Consider the following 7 crystals of space group P4/mmm. Their minimum optical phonon frequency, maximum zone-centre phonon frequency without LO shift and elastic constant C11 were calculated using UPET 0.3.1 at the PET-OMAD-S level, and the results are given in the table.

| crystal | min. optical phonon at Γ (cm⁻¹) | max. phonon at Γ, no LO shift (cm⁻¹) | C11 (GPa) |
|---|---|---|---|
| TiTaC2 | 227.9 | 654.50 | 489.23 |
| Al2NiRh | 152.7 | 387.91 | 245.11 |
| Hf2CN | 150.4 | 564.01 | 464.91 |
| RhRe | 130.6 | 138.85 | 640.72 |
| Co2NiSi3 | 103.1 | 365.66 | 219.13 |
| Al5Ag3 | 41.7 | 275.41 | 145.20 |
| Li2PbSbN | -28.8 | 354.46 | 72.99 |

Crystals with a higher elastic constant C11 tend, on the whole, to have a higher minimum optical phonon frequency as well. This does not hold for every pair. Although the elastic constant C11 of RhRe (640.72 GPa) is higher than that of Al2NiRh (245.11 GPa), the minimum optical phonon frequency of RhRe is lower: 130.6 cm⁻¹ against 152.7 cm⁻¹. No crystal in the table exceeds the elastic constant C11 of RhRe, which is 640.72 GPa, and none falls below that of Li2PbSbN, which is 72.99 GPa.

If any of the tabulated phonon frequencies is negative, we conclude that the structure is not stable in this form, since a negative value here represents an imaginary frequency.